The table below lists the density of states near the Fermi level, substitution energy and change in volume per atom of 11 point defects in crystals that contain molybdenum. All values were calculated with PBEsol in VASP.

```
crystal      crystal structure                                                              defect  DOS within 0.4 eV of the Fermi level (states/eV per atom)  substitution energy (eV)  change in volume (%)
TaWMoN3                   P3m1                                           O-doped, cell of 24 atoms                                                      0.330                      -0.4                  1.77
LiMoC2                    R-3m                                           W-doped, cell of 28 atoms                                                      0.369                      -0.2                  0.36
Co2Mo                 I4_1/amd  W-doped, −1.2% biaxial strain in the (001) plane, cell of 24 atoms                                                      1.573                      -0.1                  0.00
ZrMo2              cubic Laves                                           W-doped, cell of 24 atoms                                                      0.610                       0.0                  0.12
Al5Mo                   P6_322                                          Zn-doped, cell of 36 atoms                                                      0.211                       0.3                 -0.27
TaAl5CuMo               P4/mmm                                          Sn-doped, cell of 32 atoms                                                      0.310                       0.4                  1.17
NiPt4Mo2Si5                 Pm                                          Ge-doped, cell of 24 atoms                                                      0.467                       0.5                  0.62
TiAl6Mo                 P4/mmm  W-doped, −1.2% biaxial strain in the (001) plane, cell of 32 atoms                                                      0.344                       1.1                 -0.49
Mo5SiB2                 I4/mcm                                          Ga-doped, cell of 32 atoms                                                      0.606                       1.1                  0.52
Ni2MoSi3                   R3m                                          Sb-doped, cell of 24 atoms                                                      0.512                       1.5                  3.39
AlMoB                     Cmcm                                          Pb-doped, cell of 30 atoms                                                      0.253                       3.2                  2.65
```

The density of states near the Fermi level and the change in volume per atom appear to vary independently of each other within this set. The mean density of states near the Fermi level is 0.279 states/eV per atom for the 4 crystals that contain aluminium. It is 0.638 states/eV per atom for all other crystals in the table. The density of states near the Fermi level ranges from 0.211 states/eV per atom for Zn-doped Al5Mo to 1.573 states/eV per atom for W-doped Co2Mo. Only neutral defects are considered. The energies assume that atoms are exchanged with the pure elements.